We calculated the distance to the site's neighbours and change in volume per atom of 10 point defects in crystals that contain oxygen. The method was PET-OMat-S. The calculations ran in UPET.

```json
[
  {"crystal": "Ag5Pb2O6", "crystal structure": "P-31m", "defect": "25% Al", "mean distance to neighbours (Å)": 1.9902, "change in volume (%)": -6.8},
  {"crystal": "Y2ScInO6", "crystal structure": "R3", "defect": "25% Zn", "mean distance to neighbours (Å)": 2.2117, "change in volume (%)": -2.7},
  {"crystal": "LaNiO3", "crystal structure": "R-3c", "defect": "Ca-doped, cell of 40 atoms", "mean distance to neighbours (Å)": 2.6511, "change in volume (%)": -0.8},
  {"crystal": "ScAlO3", "crystal structure": "R3c", "defect": "Ga-doped, cell of 40 atoms", "mean distance to neighbours (Å)": 2.0149, "change in volume (%)": 1.3},
  {"crystal": "MgTiGeO5", "crystal structure": "Amm2", "defect": "Au-doped, cell of 48 atoms", "mean distance to neighbours (Å)": 2.3200, "change in volume (%)": 2.0},
  {"crystal": "BiFeO3", "crystal structure": "R3c", "defect": "Sn-doped, cell of 30 atoms", "mean distance to neighbours (Å)": 2.1000, "change in volume (%)": 2.4},
  {"crystal": "LiZn3SbO6", "crystal structure": "R-3c", "defect": "Pt-doped, cell of 44 atoms", "mean distance to neighbours (Å)": 2.3925, "change in volume (%)": 2.6},
  {"crystal": "AlGaIn2O4", "crystal structure": "P-3m1", "defect": "Sn-doped, cell of 32 atoms", "mean distance to neighbours (Å)": 2.0785, "change in volume (%)": 3.4},
  {"crystal": "Mg2ZnO3", "crystal structure": "P-3m1", "defect": "F-doped, cell of 24 atoms", "mean distance to neighbours (Å)": 2.2720, "change in volume (%)": 3.6},
  {"crystal": "GaBO3", "crystal structure": "R-3c", "defect": "Cd-doped, cell of 40 atoms", "mean distance to neighbours (Å)": 2.2665, "change in volume (%)": 4.5}
]
```

Cd-doped GaBO3 has the largest change in volume per atom, with 4.5 %. Ag5Pb2O6 with 25% Al has the smallest, with -6.8 %. Sort the crystals by change in volume per atom. The distance to the site's neighbours then follows no clear trend.